# Calculated formation energy and density of crystals that contain arsenic

For 13 crystals that contain arsenic we calculated the formation energy and density with PET-MAD-S 1.6+D3(BJ), running UPET, and the results are summarised below.

| crystal | structure | formation energy (eV/atom) | density (g/cm³) |
|---|---|---|---|
| Al5GaAs6 | Pm | −0.572 | 4.0 |
| Al4SbAs2P | Amm2 | −0.487 | 3.6 |
| As2SeSI2 | Pmn2_1 | −0.318 | 5.0 |
| Al2InAs3 | I-4m2 | −0.508 | 4.5 |
| Al2Ga2AsP3 | Amm2 | −0.585 | 3.6 |
| Ga2In2As3P | C2 | −0.403 | 5.3 |
| K5AuAsP | P6_3mc | −0.559 | 3.2 |
| SbAsSeSI2 | Pm | −0.407 | 5.2 |
| GaAlAs2 | Cm | −0.518 | 4.5 |
| In4SbAs2P | P3m1 | −0.290 | 5.5 |
| As2S3 | P-1 | −0.242 | 3.3 |
| AuAsF4 | Cmmm | −1.360 | 6.0 |
| Nb4As3P | C2 | −0.904 | 7.7 |

The highest density belongs to Nb4As3P (7.7 g/cm³), the lowest density to K5AuAsP (3.2 g/cm³). We see no obvious link between formation energy and density in this set. Averaged over the 5 crystals that contain aluminium, the density is 4.0 g/cm³. For the others it is 5.2 g/cm³.